All entries are calculated values: the effective electron mass, static permittivity, electronic permittivity and formation energy of 6 crystals that contain tin, computed with PBEsol using the unnamed code.

```
crystal            electron mass (mₑ)  static relative permittivity  electronic relative permittivity  formation energy (eV/atom)
Ba2ZrSnO6 (Fm-3m)                 0.5                          28.6                             4.681                     -2.8712
Zn2GeSnO6 (R3)                    0.2                          15.7                             4.680                     -1.5902
SiGeSnN4 (Pm)                     0.3                          11.3                             5.418                     -0.2864
Si4GeSnN8 (Pm)                    0.4                           9.8                             4.775                     -0.7373
Si3Ge2SnN8 (Pm)                   0.4                          10.5                             4.986                     -0.5370
SiGe2SnO8 (C2)                    0.5                           5.8                             2.966                     -1.8698
```

- Formation energy and electronic permittivity are positively correlated in this set: crystals whose formation energy is higher mostly have a higher electronic permittivity.
- This does not apply to every pair. Zn2GeSnO6 has a higher formation energy than Ba2ZrSnO6 (-1.5902 eV/atom and -2.8712 eV/atom) and nevertheless a lower electronic permittivity (4.680 and 4.681).
- With -0.2864 eV/atom, SiGeSnN4 has the highest formation energy of all entries, whereas the formation energy of Ba2ZrSnO6, -2.8712 eV/atom, is the lowest.
- The 3 crystals that contain oxygen have a mean formation energy of -2.1104 eV/atom, compared with -0.5202 eV/atom for the others.